### The maximum gap near the Fermi level and maximum atomic spin moment of point defects in crystals that contain chlorine

The table lists the maximum gap near the Fermi level and maximum atomic spin moment of 6 point defects in crystals that contain chlorine, all calculated with PBEsol in CP2K. We take the geometries from an earlier relaxation with PBE.

\begin{tabular}{lrrrr}
\hline
crystal & crystal structure & defect & max. gap near the Fermi level (eV) & max. spin moment of an atom (μB) \\
\hline
NaLiBrCl & R3m & Se-doped, −1.5\% biaxial strain in the (0001) plane, cell of 28 atoms & 3.2 & 0.799 \\
CsRbZrCl6 & F-43m & Rb vacancy, cell of 35 atoms & 3.6 & 0.044 \\
Ca3PCl3 & Pm-3m & Ge-doped, cell of 28 atoms & 1.3 & 0.587 \\
Rb2CaSnCl6 & R3 & Cl vacancy (site 1 of 2), cell of 29 atoms & 2.3 & 0.851 \\
LaCl3 & P6\_3/m & S-doped, cell of 24 atoms & 3.0 & 0.845 \\
Li2BrCl & P4/mmm & Li interstitial, cell of 33 atoms & 4.3 & 0.884 \\
\hline
\end{tabular}

The maximum gap near the Fermi level ranges from 1.3 eV for Ge-doped Ca3PCl3 to 4.3 eV for the Li interstitial in Li2BrCl. Across the table, the maximum atomic spin moment and the maximum gap near the Fermi level appear unrelated.